**Computed volume per atom and density in crystals of space group P-3m1**

Calculations with PBE+D3(BJ), performed in the unnamed code, provide the volume per atom and density of the 8 crystals of space group P-3m1 gathered in the following table. The mean atomic mass listed in the table follows from the formula alone and was not computed.

| crystal | volume per atom (Å³) | density (g/cm³) | mean atomic mass (u) |
|---|---|---|---|
| Bi2S | 28.45 | 8.8 | 150.0 |
| HfPtSe4 | 22.43 | 8.5 | 114.9 |
| ZrPtSe4 | 22.23 | 7.5 | 100.4 |
| TiPtSe4 | 20.70 | 7.5 | 93.1 |
| ZrHfS4 | 21.76 | 5.1 | 66.3 |
| Zr3Se2S4 | 22.62 | 4.6 | 62.2 |
| AlB2As3 | 16.17 | 4.7 | 45.6 |
| AlBP2 | 14.23 | 2.9 | 24.9 |

- Of all entries, Bi2S shows the largest volume per atom and AlBP2 the smallest.
- On the whole, the volume per atom is larger where the mean atomic mass is higher, although the trend is not strict.
- Not every pair follows this pattern. Although ZrPtSe4 has a higher mean atomic mass than Zr3Se2S4, 100.4 u versus 62.2 u, its volume per atom of 22.23 Å³ is smaller than that of Zr3Se2S4, which is 22.62 Å³.
- The mean volume per atom is 24.28 Å³ among the 3 crystals that contain sulfur and 19.15 Å³ among the remaining ones.
- When one element is replaced by the next down its group of the periodic table, the volume per atom rises at each step: TiPtSe4 20.70 Å³, ZrPtSe4 22.23 Å³, HfPtSe4 22.43 Å³.